**Films with (100) faces that contain nitrogen: computed ionisation energy, electron affinity and minimum direct gap**

The following ionisation energy, electron affinity and minimum direct gap of 15 films with (100) faces that contain nitrogen were calculated with GPAW at the PBE0@PBE level. Structures used here come from an earlier relaxation with PBEsol.

| crystal | crystal structure | film | ionisation energy (eV) | electron affinity (eV) | minimum direct gap (eV) |
|---|---|---|---|---|---|
| AlNO4(100) | P2_1 | 3.9 Å | 9.781 | 1.8 | 8.1 |
| RbC2N3(100) | – | 9 Å, N at the surface | 7.398 | 1.0 | 6.4 |
| CsCSN(100) | Pnma | 4.0 Å | 6.983 | 1.0 | 6.0 |
| RbPC2N2(100) | – | 9 Å, P at the surface | 6.061 | 1.5 | 4.6 |
| MgSiN2(100) | Pna2_1 | 13.2 Å | 6.122 | 1.8 | 4.4 |
| AlBN2(100) | Pmn2_1 | 4.2 Å | 6.489 | 2.2 | 4.3 |
| GaAl3N4(100) | Pmn2_1 | 4.7 Å | 6.693 | 2.9 | 3.8 |
| Al4N3F3(100) | C2 | 16.2 Å | 6.119 | 2.4 | 3.8 |
| Si2Ge2PN3O2(100) | – | 10 Å, P at the surface | 6.719 | 3.0 | 3.7 |
| GaAlN2(100) | P-4m2 | 4.7 Å | 6.626 | 3.3 | 3.5 |
| MgGeN2(100) | Pna2_1 | 13.7 Å | 6.147 | 2.7 | 3.5 |
| Y2Si3N4O3(100) | P-42_1m | 7.6 Å | 5.612 | 2.2 | 3.4 |
| AlGaInN3(100) | P2_1 | 9.8 Å | 6.661 | 3.5 | 3.2 |
| ZnGeN2(100) | Pna2_1 | 13.6 Å | 6.831 | 3.7 | 3.1 |
| Si2Ge2SbN3O2(100) | – | 10 Å, Sb at the surface | 5.353 | 2.6 | 2.7 |

The mean electron affinity is 1.2 eV for the 3 crystals that contain carbon and 2.7 eV for all others. The electron affinity tends to run against the minimum direct gap: a larger minimum direct gap usually comes with a smaller electron affinity. GaAl3N4(100) and Y2Si3N4O3(100) go against this tendency: GaAl3N4(100) has the larger minimum direct gap (3.8 eV against 3.4 eV), yet its electron affinity is larger (2.9 eV against 2.2 eV).